Computed change in volume per atom, maximum gap near the Fermi level and distance to the site's neighbours of point defects in crystals that contain zinc

The table below lists the change in volume per atom, maximum gap near the Fermi level and distance to the site's neighbours of 12 point defects in crystals that contain zinc, all calculated with PBEsol in VASP 6.6.1.

| crystal | crystal structure | defect | change in volume (%) | max. gap near the Fermi level (eV) | mean distance to neighbours (Å) |
|---|---|---|---|---|---|
| MgZnSe2 | R3m | 7.14% P | −0.484 | 1.3 | 2.44 |
| MgZnAl4O8 | F-43m | In-doped, cell of 28 atoms | 4.103 | 3.5 | 2.13 |
| Zn2SeS | R3m | Cd-doped, cell of 28 atoms | 1.741 | 1.4 | 2.55 |
| MgZnHg2S4 | Pmm2 | 6.25% As | 0.540 | 0.3 | 2.54 |
| LiNbZnO4 | P4_322 | Ta-doped, cell of 28 atoms | 0.150 | 2.9 | 2.00 |
| MgZnO2 | Pmm2 | 16.7% Bi | 9.086 | 2.2 | 2.37 |
| Zn2Sn3O8 | P6_3mc | Bi-doped, cell of 26 atoms | 11.586 | 1.6 | 2.41 |
| MgZn3O4 | P3m1 | Al-doped, cell of 32 atoms | −0.045 | 1.0 | 1.81 |
| Zn4SeS3 | Pm | 8.33% Cl | 2.344 | 1.7 | 2.54 |
| Mg4Zn3O7 | R-3m | 16.7% In | 3.137 | 0.6 | 2.41 |
| ZnGeO3 | R3c | 25% Bi | 8.585 | 1.1 | 2.31 |
| Mg3ZnTe4 | P-43m | Cl-doped, cell of 32 atoms | 0.172 | 1.8 | 2.98 |

Of all the crystals listed, In-doped MgZnAl4O8 has the largest maximum gap near the Fermi level (3.5 eV) and MgZnHg2S4 with 6.25% As the smallest (0.3 eV). The maximum gap near the Fermi level and the change in volume per atom do not appear to be connected in any evident way here.